This table gives calculated values of the mean nearest-neighbour distance, band gap and density for 10 crystals that contain selenium. The calculations were carried out with HSE12 in the unnamed plane-wave code.

| crystal | structure | mean nearest-neighbour distance (Å) | band gap (eV) | density (g/cm³) |
|---|---|---|---|---|
| PbSe | rock salt | 3.08 | 0.9 | 8.104 |
| Cu2HgSnSe4 | I-42m | 2.49 | 0.7 | 6.381 |
| CuAgHgSnSe4 | I-4 | 2.51 | 0.7 | 6.342 |
| TeSe3 | R-3c | 2.80 | 0.0 | 6.286 |
| Cu3AsSe4 | P-43m | 2.40 | 0.0 | 5.598 |
| Cu3AsSe3S | R3m | 2.31 | 0.0 | 5.354 |
| Y2Se3 | P-3m1 | 2.83 | 2.0 | 5.134 |
| Cu3AsSe2S2 | Cmm2 | 2.29 | 0.0 | 5.081 |
| Mg6Te5Se | C2/m | 2.86 | 1.4 | 4.763 |
| Mg6TeSe5 | C2/m | 2.70 | 2.5 | 4.341 |

The band gap and the mean nearest-neighbour distance tend to rise together: most crystals with a larger band gap also have a larger mean nearest-neighbour distance. Not every pair follows this rule. With 0.7 eV against 0.0 eV, Cu2HgSnSe4 has a larger band gap than TeSe3, but its mean nearest-neighbour distance is smaller: 2.49 Å compared with 2.80 Å. If the table is divided into the 3 crystals that contain arsenic and the others, the mean band gap of the two groups is 0.0 eV and 1.2 eV respectively.